# Table of longitudinal speed of sound, formation energy and transverse speed of sound for crystals that contain ruthenium

The following table holds results for 16 crystals that contain ruthenium, namely their longitudinal speed of sound, formation energy and transverse speed of sound. These were computed with MACE-MPA-0 in MACE.

| crystal | structure | longitudinal speed of sound (km/s) | formation energy (eV/atom) | transverse speed of sound (km/s) |
|---|---|---|---|---|
| RuWGe2 | Heusler | 4.763 | 0.171 | 1.831 |
| Hf3Ru3BiAs2 | P3 | 4.491 | −0.540 | 2.188 |
| TiNbRu2 | Heusler | 5.340 | −0.472 | 2.267 |
| Co3PdRuSi10 | Imm2 | 6.221 | −0.394 | 2.300 |
| Pd3PtRu2Si3 | Amm2 | 5.129 | −0.551 | 2.424 |
| Ni2Pd2PtRuSi3 | Amm2 | 5.205 | −0.593 | 2.579 |
| Ru8SiGe7 | R3 | 5.492 | −0.333 | 3.045 |
| Ca3Ru2O7 | I4/mmm | 6.691 | −2.047 | 3.106 |
| AlNiRuMo | P4mm | 6.009 | −0.311 | 3.210 |
| Ni6IrRuSi8 | Pm | 6.107 | −0.543 | 3.217 |
| NiRu2 | P-3m1 | 6.212 | 0.143 | 3.479 |
| CoIrRu2 | P-6m2 | 6.270 | 0.070 | 3.521 |
| Ba2ZrRuO6 | Fm-3m | 6.429 | −2.658 | 3.525 |
| Co3NiRu3 | R3m | 6.285 | 0.170 | 3.572 |
| CoPtRu6Si8 | Pm | 6.407 | −0.611 | 3.597 |
| Al3Ru4Mo | I4/mmm | 7.006 | −0.551 | 3.860 |

Of the crystals in the table, Al3Ru4Mo has the highest transverse speed of sound, at 3.860 km/s, and RuWGe2 has the lowest, at 1.831 km/s. The transverse speed of sound mostly follows the longitudinal speed of sound, so that a higher longitudinal speed of sound tends to come with a higher transverse speed of sound. One exception is Ca3Ru2O7 compared with CoIrRu2: its longitudinal speed of sound is higher, 6.691 km/s against 6.270 km/s, but its transverse speed of sound of 3.106 km/s is lower than the 3.521 km/s of CoIrRu2. Among the crystals, 3 contain palladium. Their mean transverse speed of sound is 2.434 km/s, compared with 3.109 km/s for the remaining ones.